**Screening of crystals that contain scandium by effective hole mass and band gap**

Using VASP 6.6.1 with LDA, we computed the effective hole mass and band gap for a set of 10 crystals that contain scandium, listed in the table that follows.

<table>
<tr><th>crystal</th><th>structure</th><th>hole mass (mₑ)</th><th>band gap (eV)</th></tr>
<tr><td>ScAl2BiO6</td><td>I-42m</td><td>0.96</td><td>2.688</td></tr>
<tr><td>Lu2ScGaO6</td><td>P-6m2</td><td>1.40</td><td>2.813</td></tr>
<tr><td>La2ScAlO6</td><td>P4/mmm</td><td>0.73</td><td>2.816</td></tr>
<tr><td>Sc6GaInN8</td><td>Immm</td><td>0.34</td><td>0.456</td></tr>
<tr><td>Sc2TiZnO6</td><td>R3</td><td>1.57</td><td>3.162</td></tr>
<tr><td>YScTa2O8</td><td>P2</td><td>1.96</td><td>4.003</td></tr>
<tr><td>ScBiSb2Te6</td><td>Pm</td><td>0.11</td><td>0.343</td></tr>
<tr><td>Sc2GaInO6</td><td>P-3m1</td><td>0.70</td><td>2.285</td></tr>
<tr><td>Sc4InN5</td><td>Immm</td><td>0.47</td><td>0.453</td></tr>
<tr><td>Sc2AlIn2N5</td><td>R3m</td><td>0.57</td><td>0.866</td></tr>
</table>

Crystals with a larger effective hole mass mostly have a larger band gap as well, though the trend is not strict. An exception to this trend shows up with ScAl2BiO6 and La2ScAlO6. Although ScAl2BiO6 has the larger effective hole mass of the two (0.96 mₑ against 0.73 mₑ), its band gap is smaller, at 2.688 eV against 2.816 eV. The effective hole mass spans from 0.11 mₑ for ScBiSb2Te6 up to 1.96 mₑ for YScTa2O8. The 6 crystals that contain oxygen have a mean effective hole mass of 1.22 mₑ, compared with 0.37 mₑ for the rest.

As is usual for LDA, the band gaps here are likely smaller than measured ones.